Using GPAW with r2SCAN+D3(BJ), we computed the longitudinal speed of sound and elastic constant C11 of 8 crystals that contain boron. The results are listed in the table.

| crystal | structure | longitudinal speed of sound (km/s) | C11 (GPa) |
|---|---|---|---|
| BP | wurtzite | 11.7 | 435.3 |
| BP | zinc blende | 11.7 | 367.0 |
| CaB6 | Pm-3m | 10.7 | 459.9 |
| SrB6 | Pm-3m | 9.6 | 442.1 |
| AlBP2 | R3m | 9.1 | 207.6 |
| GaBP2 | P-4m2 | 8.0 | 245.7 |
| Al3BAs2P2 | P3m1 | 7.1 | 164.4 |
| AlBAs2 | R3m | 6.5 | 175.3 |

When the crystals were compared, those with a higher elastic constant C11 mostly also had a higher longitudinal speed of sound. An exception to this was SrB6: its elastic constant C11 (442.1 GPa) was higher than that of BP (zinc blende) (367.0 GPa), but its longitudinal speed of sound (9.6 km/s) was lower than that of BP (zinc blende) (11.7 km/s). For the 3 crystals that contain aluminium, the mean elastic constant C11 came to 182.4 GPa, compared with 390.0 GPa for all the others.